**Results for films with (100) faces: mean nearest-neighbour distance, density of states near the Fermi level, surface energy and work function**

The table below lists the mean nearest-neighbour distance, density of states near the Fermi level, surface energy and work function of 8 films with (100) faces, all calculated with LDA in the unnamed plane-wave code.

| crystal | crystal structure | film | mean nearest-neighbour distance (Å) | DOS within 0.2 eV of the Fermi level (states/eV per atom) | surface energy (J/m²) | work function (eV) |
|---|---|---|---|---|---|---|
| TaNbN2(100) | Imm2 | 4.4 Å | 2.0804 | 0.8 | 3.55 | 4.2 |
| TiCoNiSi6(100) | I4mm | 7.2 Å | 2.3114 | 0.4 | 1.75 | 4.9 |
| TaW(100) | Cmmm | 6.4 Å | 2.6230 | 1.6 | 4.05 | 4.3 |
| LaPd2As2(100) | I4/mmm | 12.7 Å | 2.5971 | 0.4 | 1.30 | 4.1 |
| Al3GaIn2As6(100) | C2/m | 13.6 Å | 2.5719 | 0.3 | 0.65 | 4.6 |
| TaRe(100) | Cmmm | 6.3 Å | 2.5624 | 0.8 | 3.84 | 4.3 |
| ThPd2Si2(100) | I4/mmm | 8.4 Å | 2.5164 | 0.7 | 1.93 | 4.3 |
| Ni2SiGe(100) | P2_1 | 9.1 Å | 2.3049 | 0.4 | 0.81 | 4.9 |

A higher surface energy tended to go with a higher density of states near the Fermi level in this table. At the top of the range for surface energy stood TaW(100) with 4.05 J/m², and at the bottom stood Al3GaIn2As6(100) with 0.65 J/m².